### Calculated density of states near the Fermi level and volume per atom for crystals that contain tantalum

The workflow computed density of states near the Fermi level and volume per atom for 10 crystals that contain tantalum. It used r2SCAN as the method and GPAW 26.7.0 as the program. The results are collected in the following table.

\begin{tabular}{lrrr}
\hline
crystal & structure & DOS within 0.2 eV of the Fermi level (states/eV per atom) & volume per atom (Å³) \\
\hline
TaNbSe8 & P422 & 0.2 & 22.8 \\
KTaS3 & cubic perovskite & 0.3 & 22.7 \\
BaTaAsO2 & P4/mmm & 0.2 & 18.0 \\
Hf2TaNbSi4 & Pmmm & 0.4 & 16.6 \\
TaGe2 & P6\_222 & 0.3 & 16.0 \\
Hf2TaVSi4 & Pmmm & 0.5 & 15.9 \\
TaRu2 & P6\_422 & 1.2 & 15.3 \\
Ta2NbWC4 & P-6m2 & 0.6 & 11.2 \\
Ta3WC4 & Pm-3m & 0.3 & 10.9 \\
TaV2CN2 & Amm2 & 0.6 & 9.6 \\
\hline
\end{tabular}

The volume per atom ranges from 9.6 Å³ for TaV2CN2 to 22.8 Å³ for TaNbSe8. Crystals with a larger volume per atom mostly have a lower density of states near the Fermi level. The tendency does not hold for every pair. For Hf2TaVSi4, the volume per atom is larger than for Ta3WC4 (15.9 Å³ and 10.9 Å³), but the density of states near the Fermi level is higher (0.5 states/eV per atom and 0.3 states/eV per atom). Whether each crystal can be made is not determined by calculations of this kind. Some are known only on paper.